Defect formation energy and maximum shift of a host atom for a set of magnesium vacancies

The values below are calculated, not measured. They give the defect formation energy and maximum shift of a host atom of 17 magnesium vacancies, from LDA runs in VASP 6.6.1.

\begin{tabular}{lrrrr}
\hline
crystal & crystal structure & defect & defect formation energy (eV) & max. shift of a host atom (Å) \\
\hline
MgAl2 & P-3m1 & Mg vacancy, cell of 26 atoms & 0.86 & 0.06 \\
KMgSb & P4/nmm & Mg vacancy, cell of 23 atoms & 2.52 & 0.11 \\
MgO & rock salt & Mg vacancy, cell of 53 atoms & 2.74 & 0.11 \\
Mg7ZnO8 & Cmmm & Mg vacancy (site 1 of 3), cell of 31 atoms & 8.54 & 0.13 \\
Mg2Sn & P-62m & Mg vacancy (next to 6 Mg and 6 Sn), cell of 35 atoms & 0.29 & 0.13 \\
MgZnF4 & Cmmm & Mg vacancy, cell of 23 atoms & 12.37 & 0.16 \\
Mg2ZnO3 & P-3m1 & Mg vacancy (site 1 of 2), cell of 47 atoms & 8.03 & 0.17 \\
Mg3Zn2O5 & C2/m & Mg vacancy (site 2 of 2), cell of 29 atoms & 7.78 & 0.19 \\
MgZn3O4 & P3m1 & Mg vacancy, cell of 31 atoms & 8.72 & 0.21 \\
Mg3Hf3Tl2 & Amm2 & Mg vacancy (site 2 of 2), cell of 31 atoms & 1.07 & 0.22 \\
MgGeN2 & Pna2\_1 & Mg vacancy, cell of 31 atoms & 7.11 & 0.25 \\
Mg2SiGeN4 & P2\_1 & Mg vacancy (site 1 of 2), cell of 31 atoms & 6.87 & 0.26 \\
MgHgSe2 & Cm & Mg vacancy, +2\% biaxial strain in the (10-10) plane, cell of 35 atoms & 4.54 & 0.28 \\
Mg2Cu3Ag & R-3m & Mg vacancy, cell of 23 atoms & 1.71 & 0.32 \\
MgCdTe2 & P3m1 & Mg vacancy, cell of 35 atoms & 3.71 & 0.33 \\
MgSn2O4 & Imma & Mg vacancy, cell of 27 atoms & 4.29 & 0.38 \\
MgCuO2 & I4\_1/amd & Mg vacancy, cell of 31 atoms & 6.74 & 0.42 \\
\hline
\end{tabular}

We see no clear link between the defect formation energy and the maximum shift of a host atom in these data. The Mg vacancy in Mg2SiGeN4 and the Mg vacancy in MgCuO2 have nearly the same defect formation energy: 6.87 eV and 6.74 eV. Their maximum shift of a host atom differs clearly, 0.26 Å against 0.42 Å. The mean defect formation energy is 9.09 eV for the 5 crystals that contain zinc, and 3.54 eV for the rest. The defect energies refer to neutral defects. Atoms that are added or removed come from or go to the pure elements.